## Crystals that contain gallium: formation energy and mean nearest-neighbour distance

Calculated formation energy and mean nearest-neighbour distance of 19 crystals that contain gallium. Method PBE, program VASP 6.6.1.

```
crystal,structure,formation energy (eV/atom),mean nearest-neighbour distance (Å)
GaOs3,P6_3/mmc,0.367,2.6800
YSc4GaIn2N8,Immm,-1.012,2.2626
GaInAs2,P1,-0.281,2.5375
BaLiGaF6,P-31c,-3.160,2.0263
AlGa3Sb3As,P3m1,-0.175,2.6149
GaInO3,R3,-1.647,2.0255
GaAlAs2,P-4m2,-0.414,2.4837
CaGa2P2,R-3m,-0.686,2.5471
Ga3In3Sb5P,Cm,-0.149,2.6420
Al3GaSb4,R3m,-0.161,2.6955
AlGa3P4,Amm2,-0.473,2.3820
Sc3GaN4,P-6m2,-1.366,2.1172
GaHg2,P-62m,0.069,3.0334
La2AlGaO6,C2/m,-2.993,2.0290
Al2GaCl9,P-3m1,-1.078,2.3508
Ga8PN7,Fm-3m,0.188,2.1724
GaCo2As,P2_1,-0.202,2.3445
Ga4As2PN,R3m,-0.177,2.2679
AlGa4P5,I-4,-0.463,2.3815
```

- GaOs3 tops the table in formation energy with 0.367 eV/atom, and BaLiGaF6 comes last with -3.160 eV/atom.
- Crystals with a larger mean nearest-neighbour distance mostly have a higher formation energy.
- Against the trend, CaGa2P2 has a larger mean nearest-neighbour distance than Ga8PN7, 2.5471 Å against 2.1724 Å, while its formation energy of -0.686 eV/atom is lower than the 0.188 eV/atom of Ga8PN7.
- Similar mean nearest-neighbour distance, different formation energy: BaLiGaF6 has 2.0263 Å and -3.160 eV/atom, GaInO3 has 2.0255 Å and -1.647 eV/atom.